The table below lists maximum zone-centre phonon frequency without LO shift and mean nearest-neighbour distance for 10 crystals that contain sulfur, all calculated with SevenNet-0+D3(BJ) in SevenNet.

```
crystal,structure,"max. phonon at Γ, no LO shift (cm⁻¹)",mean nearest-neighbour distance (Å)
GaS,P6_3/mmc,332.24,2.34
Al2HgS4,spinel,415.58,2.44
CdHgTeS,P3m1,247.80,2.62
Al2SeS,P-6m2,512.27,2.37
Hg5SeS4,Imm2,268.81,2.57
Ga4SeS3,Cm,323.73,2.36
BaSeS,Cc,299.73,2.60
In8TeSe4S3,P3m1,272.64,2.64
ZrHfSn2S8,Pm,323.15,2.56
MgS,zinc blende,310.04,2.44
```

There is a tendency for maximum zone-centre phonon frequency without LO shift and mean nearest-neighbour distance to move in opposite directions: where the maximum zone-centre phonon frequency without LO shift is higher, the mean nearest-neighbour distance is usually smaller. Against the tendency, Al2HgS4 and Ga4SeS3 stand the other way round in mean nearest-neighbour distance: Al2HgS4 has the higher maximum zone-centre phonon frequency without LO shift (415.58 cm⁻¹ vs. 323.73 cm⁻¹), but a mean nearest-neighbour distance of 2.44 Å, which is larger than 2.36 Å. The highest maximum zone-centre phonon frequency without LO shift in the table belongs to Al2SeS at 512.27 cm⁻¹, and the lowest to CdHgTeS at 247.80 cm⁻¹.